**Calculated gap between filled and empty levels, substitution energy and change in volume per atom of vanadium-doped crystals that contain silicon**

This table gives calculated gap between filled and empty levels, substitution energy and change in volume per atom for 7 vanadium-doped crystals that contain silicon. The calculations used PBEsol and were run in the unnamed code.

```
crystal	crystal structure	defect	gap between filled and empty levels (eV)	substitution energy (eV)	change in volume (%)
MgSiN2	Pna2_1	V-doped, cell of 32 atoms	0.233	1.96	1.625
MgZnSi2O6	R3	V-doped, cell of 40 atoms	0.257	1.75	1.532
Si2N2O	Cmc2_1	V-doped, cell of 40 atoms	0.364	2.11	1.415
SiC	R3m	V-doped, cell of 70 atoms	0.000	2.50	0.447
Cu2SiS3	Cc	V-doped, cell of 36 atoms	0.030	-0.29	0.431
W2MoSi6	C222	V-doped, cell of 36 atoms	0.000	-0.27	-0.492
CdSiP2	I-42d	V-doped, cell of 40 atoms	0.000	0.98	-0.923
```

There is a general tendency for the gap between filled and empty levels to be larger when the change in volume per atom is larger. Compared with V-doped Si2N2O, V-doped MgSiN2 has a larger change in volume per atom (1.625 % versus 1.415 %) but a smaller gap between filled and empty levels (0.233 eV versus 0.364 eV), contrary to the general pattern.